### Formation energy and transverse speed of sound across crystals that contain silicon

So we have 9 crystals that contain silicon. For each, the table shows the formation energy and transverse speed of sound, calculated with MACE-MPA-0. The code was MACE.

| crystal | formation energy (eV/atom) | transverse speed of sound (km/s) |
|---|---|---|
| ZrHfTi2Si8 (Cm) | −0.5847 | 4.396 |
| Si3Ge (P3m1) | 0.0097 | 4.022 |
| Zr7NiSi8 (Pm) | −0.7918 | 3.650 |
| ZrHfCo4Si2Ge2 (Amm2) | −0.6179 | 3.102 |
| Mg2SiSnP4 (C2) | −0.3869 | 3.093 |
| ZrTiSi2 (Pmmm) | −0.5258 | 2.873 |
| ThGaSi (I-4m2) | −0.6462 | 2.630 |
| Hf5Si4N (R-3m) | −0.7105 | 2.214 |
| SrSi2Ge2 (P-3m1) | −0.1150 | 1.834 |

Sort by the transverse speed of sound and look at the formation energy. It jumps around. No clear relation. Average the formation energy over the 3 crystals that contain germanium. You get −0.2411 eV/atom. Over the rest, −0.6077 eV/atom. Which crystal has the highest formation energy? That's Si3Ge, at 0.0097 eV/atom. The lowest belongs to Zr7NiSi8, at −0.7918 eV/atom.